Table of density and volume per atom for crystals that contain lead

Calculations with revPBE in SIESTA 5.4.2 gave density and volume per atom for 17 crystals that contain lead, as tabulated below. The mean atomic mass is not a calculated result. It follows from the formula.

| crystal | structure | density (g/cm³) | mean atomic mass (u) | volume per atom (Å³) |
|---|---|---|---|---|
| HfTaPb2O6 | P4/mmm | 10.136 | 86.98 | 14.3 |
| HfPbO3 | cubic perovskite | 9.802 | 86.74 | 14.7 |
| ZrHfPb2O6 | Fm-3m | 8.761 | 78.01 | 14.8 |
| CuPbOF | P4/nmm | 8.581 | 76.44 | 14.8 |
| SnPbO3 | cubic perovskite | 8.470 | 74.78 | 14.7 |
| Ti2SnPb3O9 | Cmmm | 8.100 | 65.34 | 13.4 |
| Hf2SiPbO8 | I-4m2 | 7.728 | 60.02 | 12.9 |
| PbTiO3 | R3m | 7.586 | 60.61 | 13.3 |
| SiPb | rock salt | 7.484 | 117.64 | 26.1 |
| La5Pb3 | P6_3/mcm | 7.442 | 164.52 | 36.7 |
| Cu2PbO2 | C2/c | 7.436 | 73.26 | 16.4 |
| MgHgPb3Te5 | R3m | 7.369 | 148.45 | 33.5 |
| Zr2SnPbO6 | P4/mmm | 6.777 | 60.44 | 14.8 |
| BaTi2PbO6 | Imm2 | 6.506 | 53.63 | 13.7 |
| CdPbS2 | R-3m | 6.492 | 95.93 | 24.5 |
| SnPbTeS | R3m | 6.412 | 121.39 | 31.4 |
| Mg2CdPb | F-43m | 5.898 | 92.05 | 25.9 |

Volume per atom and mean atomic mass tend to rise together: where volume per atom is larger, mean atomic mass is usually higher. Cu2PbO2 and HfTaPb2O6 run against this tendency. Cu2PbO2 has the larger volume per atom, 16.4 Å³ against 14.3 Å³, yet its mean atomic mass is lower: 73.26 u against 86.98 u.